Electronic permittivity, elastic constant C12, elastic constant C33 and shear modulus in crystals of space group P4/mmm, computed values

This table holds the electronic permittivity, elastic constant C12, elastic constant C33 and shear modulus of 12 crystals of space group P4/mmm. The numbers come from PBE calculations run in VASP.

| crystal | electronic relative permittivity | C12 (GPa) | C33 (GPa) | shear modulus (GPa) |
|---|---|---|---|---|
| Na2BrCl | 2.648 | 1 | 68 | 12.74 |
| Cs2BrCl | 2.838 | 5 | 30 | 6.89 |
| Ca6AsPCl6 | 4.425 | 14 | 89 | 26.08 |
| NaLiCl2 | 2.667 | 17 | 51 | 16.74 |
| Li6BrClO2 | 3.382 | 33 | 89 | 37.20 |
| CaPbF4 | 2.803 | 57 | 134 | 28.43 |
| KLaZr2O6 | 4.743 | 68 | 321 | 83.09 |
| Sr2TiSnO6 | 5.006 | 86 | 295 | 95.77 |
| TiSnPb2O6 | 7.157 | 102 | 260 | 83.23 |
| HfTiPb2O6 | 7.386 | 120 | 299 | 88.59 |
| LaAl2BiO6 | 6.057 | 128 | 320 | 121.36 |
| TiGe2SnO6 | 8.330 | 134 | 281 | 73.79 |

Compare the elastic constant C12 and electronic permittivity columns. Mostly, where the elastic constant C12 is higher, the electronic permittivity is higher too. The trend is not strict. For CaPbF4 the elastic constant C12 is 57 GPa, for Ca6AsPCl6 it is 14 GPa. So CaPbF4 has the higher elastic constant C12. But the electronic permittivity of CaPbF4 (2.803) is lower than that of Ca6AsPCl6 (4.425). The electronic permittivity spans from 2.648 for Na2BrCl to 8.330 for TiGe2SnO6. These calculations do not show whether all of these crystals can be made. Some exist only on paper.